The table lists 11 crystals of two elements with their elastic constant C33, mean nearest-neighbour distance and elastic constant C11. All values were calculated with rVV10 in the unnamed code.

| crystal | structure | C33 (GPa) | mean nearest-neighbour distance (Å) | C11 (GPa) |
|---|---|---|---|---|
| CdI2 | P4_2/nmc | 19.4 | 2.846 | 32 |
| HgI2 | P4_2/nmc | 20.0 | 2.878 | 31 |
| BP | P6_3/mmc | 28.5 | 1.858 | 395 |
| SnS2 | P4_2/nmc | 28.9 | 2.461 | 94 |
| BN | P6_3/mmc | 36.2 | 1.452 | 859 |
| BiTe | P-3m1 | 42.9 | 3.156 | 67 |
| HfSe2 | CdI2 type | 43.4 | 2.706 | 112 |
| ReTe2 | P6_3/mmc | 48.2 | 2.736 | 73 |
| MoTe2 | P6_3/mmc | 49.6 | 2.765 | 113 |
| MoS2 | P6_3/mmc | 56.7 | 2.435 | 206 |
| WS2 | P6_3/mmc | 57.4 | 2.440 | 227 |

As a rule, a higher elastic constant C11 comes with a smaller mean nearest-neighbour distance. The trend is clear but not strict. MoTe2 and SnS2 go against this tendency. MoTe2 has the higher elastic constant C11 of the two (113 GPa against 94 GPa). Yet its mean nearest-neighbour distance is larger (2.765 Å against 2.461 Å). The largest mean nearest-neighbour distance in the table belongs to BiTe, at 3.156 Å. The smallest belongs to BN, at 1.452 Å.